Crystals of space group P3m1 compared by transverse speed of sound, estimated Vickers hardness, lattice parameter a and Poisson's ratio

The table collects PBEsol+D3(BJ) results from SIESTA for the transverse speed of sound, estimated Vickers hardness, lattice parameter a and Poisson's ratio of 9 crystals of space group P3m1.

| crystal | transverse speed of sound (km/s) | estimated Vickers hardness (GPa) | a (Å) | Poisson's ratio |
|---|---|---|---|---|
| AlInAs2 | 2.6 | 4.7 | 4.13 | 0.2988 |
| AlIn5P6 | 2.7 | 5.0 | 4.08 | 0.3038 |
| AlInP2 | 3.1 | 5.5 | 3.98 | 0.2978 |
| Ga3As2P | 3.0 | 6.9 | 3.94 | 0.2499 |
| Ga2AsP | 3.1 | 7.0 | 3.90 | 0.2547 |
| Al3P2N | 4.3 | 7.4 | 3.59 | 0.2975 |
| Al2PN | 4.4 | 8.1 | 3.44 | 0.3007 |
| InAlN2 | 3.7 | 11.1 | 3.30 | 0.3033 |
| GeSiC2 | 6.0 | 25.4 | 3.14 | 0.1807 |

The lattice parameter a ranges from 3.14 Å for GeSiC2 to 4.13 Å for AlInAs2. The order by estimated Vickers hardness is the exact reverse of the order by lattice parameter a for every crystal in the table.